# Table of maximum atomic spin moment, formation energy and degree of spin polarisation near the Fermi level, crystals that contain niobium

This table holds maximum atomic spin moment, formation energy and degree of spin polarisation near the Fermi level for 9 crystals that contain niobium, all calculated in the unnamed code at the PBEsol level.

<table>
<tr><th>crystal</th><th>structure</th><th>max. spin moment of an atom (μB)</th><th>formation energy (eV/atom)</th><th>degree of spin polarisation (%)</th></tr>
<tr><td>ErNbO4</td><td>I-4m2</td><td>2.854</td><td>-2.9932</td><td>100</td></tr>
<tr><td>Nb4CrN5</td><td>I4/mmm</td><td>2.205</td><td>-1.0421</td><td>7</td></tr>
<tr><td>Nb3CrN4</td><td>C2/m</td><td>1.928</td><td>-0.9840</td><td>23</td></tr>
<tr><td>NbMnB2</td><td>Amm2</td><td>1.629</td><td>-0.5840</td><td>37</td></tr>
<tr><td>NbMnSi2</td><td>P2_1</td><td>1.078</td><td>-0.4142</td><td>0</td></tr>
<tr><td>Nb2VC</td><td>P6_3/mmc</td><td>1.168</td><td>-0.1657</td><td>4</td></tr>
<tr><td>NbCo2Cu</td><td>P3m1</td><td>1.689</td><td>0.2279</td><td>47</td></tr>
<tr><td>ErNbMo2</td><td>P2/m</td><td>2.578</td><td>0.2753</td><td>48</td></tr>
<tr><td>ErNb</td><td>WC type</td><td>2.494</td><td>0.4137</td><td>66</td></tr>
</table>

ErNbO4 has the highest degree of spin polarisation near the Fermi level, 100 %. NbMnSi2 has the lowest, 0 %. In most pairs of crystals, the one with the higher degree of spin polarisation near the Fermi level also has the larger maximum atomic spin moment. Compare NbMnB2 and Nb4CrN5: degree of spin polarisation near the Fermi level is 37 % and 7 %, maximum atomic spin moment is 1.629 μB and 2.205 μB. So NbMnB2 has the higher degree of spin polarisation near the Fermi level but the smaller maximum atomic spin moment.